Band gaps across crystals that contain bismuth, computed values

For 8 crystals that contain bismuth we computed the band gaps with LAK in VASP, and the results are collected in the table. We did not relax the structures with the same method. They had been relaxed with r2SCAN before these calculations. The mean atomic mass in the table is not a result of the calculations but follows directly from the formula.

```
crystal            structure  band gap (eV)  mean atomic mass (u)
NiBi               NiAs type            0.0                   134
Li2AgBi                F-43m            0.0                    83
NaHf2BiO6              Fm-3m            1.5                    68
La3TiBi2O9              Cmmm            0.0                    68
TiFeBi2O6                R-3            0.5                    62
AlBiO3                  Imma            2.2                    57
AlBiO3      cubic perovskite            2.3                    57
CsMo2BiO8              P-3m1            4.0                    55
```

Most crystals with a higher mean atomic mass show a smaller band gap, but this holds as a tendency rather than a rule. The tendency does not hold for NaHf2BiO6 and TiFeBi2O6. The mean atomic mass of NaHf2BiO6 is higher, 68 u compared with 62 u, but its band gap, 1.5 eV, is larger than that of TiFeBi2O6, 0.5 eV.